# Computed Young's modulus, bulk modulus and density of selected crystals that contain arsenic

This table gives Young's modulus, bulk modulus and density for 14 crystals that contain arsenic. None of these values are measured. They come from PET-MAD-S 1.6 calculations carried out in UPET.

| crystal | structure | Young's modulus (GPa) | bulk modulus (GPa) | density (g/cm³) |
|---|---|---|---|---|
| In5AsN4 | R3m | 103 | 109.94 | 6.65 |
| Al6GaInAs2P6 | Cm | 107 | 74.02 | 3.27 |
| Al2Ga3InAs4P2 | P1 | 100 | 67.46 | 4.48 |
| Al3SbAs2 | Imm2 | 88 | 60.44 | 3.91 |
| Al2In2BAs5 | R3m | 87 | 67.02 | 4.80 |
| Al8Sb3AsP4 | R3m | 90 | 64.37 | 3.37 |
| Ga3AlAs4 | P-4m2 | 100 | 64.66 | 4.87 |
| Al2GaAsN2 | I-4m2 | 169 | 139.03 | 4.46 |
| Ga2In2SbAsP2 | P1 | 82 | 59.99 | 5.09 |
| GaIn2SbAs2 | P3m1 | 65 | 51.94 | 5.52 |
| Ga2In2SbAs3 | R3m | 74 | 55.07 | 5.47 |
| AlGa4In3As8 | P3m1 | 85 | 60.24 | 5.21 |
| Ga6Sb4AsP | Cm | 86 | 54.87 | 5.34 |
| Al3AsP2 | Cm | 112 | 75.04 | 2.83 |

Looking at the bulk modulus column, the largest value is 139.03 GPa for Al2GaAsN2 and the smallest is 51.94 GPa for GaIn2SbAs2. Crystals with a higher bulk modulus mostly have a higher Young's modulus as well, though this is a tendency and not a strict rule. The trend does not hold for Al2In2BAs5 and Al8Sb3AsP4. The bulk modulus is 67.02 GPa for Al2In2BAs5 and 64.37 GPa for Al8Sb3AsP4, while the Young's modulus is 87 GPa and 90 GPa respectively, so the Young's modulus of Al2In2BAs5 is lower. The 6 crystals that contain antimony have a mean bulk modulus of 57.78 GPa, compared with 82.18 GPa for the others.